**Films with (010) faces: work function and density of states near the Fermi level**

The table lists the work function and density of states near the Fermi level of 6 films with (010) faces. All values were calculated with AM05 in SIESTA. The atomic positions and cells were relaxed with PBE before this step.

```
crystal         crystal structure    film  work function (eV)  DOS within 0.2 eV of the Fermi level (states/eV per atom)
Nb3AsP2(010)                 Imm2  10.1 Å                4.30                                                      0.614
HfCo2WSi2(010)             Pmc2_1   7.1 Å                3.52                                                      0.993
AlNiCu(010)                    Cm   4.1 Å                4.00                                                      0.834
WMoSi4(010)                  Cmmm  15.7 Å                4.35                                                      0.327
TiTaSi4(010)                 Amm2   7.1 Å                4.44                                                      0.454
TiVSi4(010)                  Amm2   7.0 Å                4.28                                                      0.525
```

In most cases a larger work function goes with a lower density of states near the Fermi level. This is a tendency, not a law. Compare Nb3AsP2(010) and TiVSi4(010). The work function of Nb3AsP2(010) is larger: 4.30 eV against 4.28 eV. But its density of states near the Fermi level is higher: 0.614 states/eV per atom against 0.525 states/eV per atom.